### Computed values of maximum atomic spin moment and mean nearest-neighbour distance for crystals of three elements

Calculated values of the maximum atomic spin moment and mean nearest-neighbour distance are given below for 7 crystals of three elements. They were obtained with LDA, using CP2K 2026.2.

| crystal | max. spin moment of an atom (μB) | mean nearest-neighbour distance (Å) |
|---|---|---|
| AlFeO3 (R3c) | 4.14 | 1.87 |
| CrSiTe3 (R-3) | 3.42 | 2.51 |
| Mn2SbBr (R3m) | 3.40 | 2.50 |
| Mn2SbAs (P-6m2) | 3.07 | 2.53 |
| KCoF3 (cubic perovskite) | 2.74 | 2.14 |
| VAsSe4 (P-6m2) | 0.94 | 2.55 |
| KMg9Co2 (P6/mmm) | 0.00 | 2.74 |

Of all entries, the maximum atomic spin moment of AlFeO3 is the largest, with 4.14 μB. The maximum atomic spin moment of KMg9Co2 is the smallest, with 0.00 μB. The maximum atomic spin moment tends to be smaller where the mean nearest-neighbour distance is larger. Comparison of CrSiTe3 with KCoF3 shows a departure from this pattern. The mean nearest-neighbour distance of CrSiTe3 is larger (2.51 Å compared with 2.14 Å), whereas its maximum atomic spin moment is larger (3.42 μB compared with 2.74 μB). The comparison of Mn2SbAs with VAsSe4 is instructive. With a mean nearest-neighbour distance of 2.53 Å and 2.55 Å, respectively, the two are almost alike in this respect, but their maximum atomic spin moments of 3.07 μB and 0.94 μB are clearly distinct.